The table below lists the gap between filled and empty levels, distance to the site's neighbours and change in volume per atom of 10 point defects in crystals that contain oxygen, calculated with PBEsol in the unnamed plane-wave code.

```
crystal,crystal structure,defect,gap between filled and empty levels (eV),mean distance to neighbours (Å),change in volume (%)
YAlO3,Pnma,"Cd-doped, cell of 40 atoms",0.00,2.1381,4.0
ZrO2,P2_1/c,"Ge-doped, cell of 24 atoms",0.77,2.3474,3.2
ZnAg2SiO4,Pc,"S-doped, cell of 32 atoms",0.13,2.1566,2.9
CaV2O6,C2/m,"Ta-doped, cell of 27 atoms",2.76,1.9280,2.7
Ba3Nb2O8,R-3m,"Hf-doped, cell of 26 atoms",0.00,1.9322,0.9
SiSn6O8,F-43m,"Pb-doped, cell of 30 atoms",1.18,2.2268,0.6
KTaO3,cubic perovskite,4.17% N,0.00,2.0139,0.6
Ta2O5,Pmmn,25% Sb,1.33,1.9839,-0.1
AlPO4,I-4,"20% Si, −1.5% biaxial strain in the (001) plane",0.00,1.6370,-0.3
Sc2AlGaO6,Cm,12.5% Mg,0.00,1.9552,-0.4
```

The 3 crystals that contain aluminium have a mean gap between filled and empty levels of 0.00 eV, compared with 0.88 eV for the rest. The gap between filled and empty levels and the distance to the site's neighbours of these crystals show no evident connection.